Here we report the elastic constant C11, elastic constant C13, maximum zone-centre phonon frequency without LO shift and minimum optical phonon frequency for 13 crystals of space group R32, all calculated with MACE-MPA-0 using MACE.

```
crystal    C11 (GPa)  C13 (GPa)  max. phonon at Γ, no LO shift (cm⁻¹)  min. optical phonon at Γ (cm⁻¹)
LaGa2BO6         142       66.7                                917.06                           -31.30
YInO3            240      102.1                                556.32                           123.11
LiAgSb2O6        251       97.7                                696.56                          -173.54
Nb3CN2           539      203.4                                505.88                           206.80
YGaO3            258      112.2                                600.95                           120.63
In5Sn             34       25.5                                 94.15                            18.55
Ta3Nb3Si2        368      158.3                                268.27                            95.28
YTlO3            211       93.2                                524.88                            91.80
Sc2PbB2O7         96       53.8                               1161.07                            41.44
Nb3Cr3Si2        334      149.8                                297.86                           137.23
LaCo2BO6         163       83.8                               1004.56                          -110.82
MgSiO3           356      101.7                                809.86                           203.94
AlFeO3           283       81.4                                555.49                           146.18
```

Nb3CN2 has the highest elastic constant C13 in the table, at 203.4 GPa, and In5Sn has the lowest, at 25.5 GPa. In most cases, a crystal whose elastic constant C11 is higher also has a higher elastic constant C13. AlFeO3 and YInO3 run against this tendency: AlFeO3 has the higher elastic constant C11 (283 GPa against 240 GPa), yet its elastic constant C13 is lower (81.4 GPa against 102.1 GPa). The elastic constant C11 of MgSiO3 (356 GPa) is higher than that of YGaO3 (258 GPa), and still the elastic constant C13 of MgSiO3, 101.7 GPa, is lower than the 112.2 GPa of YGaO3. This pair also runs against the tendency. Averaged over the 3 crystals that contain niobium, the elastic constant C13 comes to 170.5 GPa. The other crystals give a mean of 81.8 GPa.

When the phonon table shows a negative frequency, the calculation has found an imaginary mode, so the structure is not stable in its present form.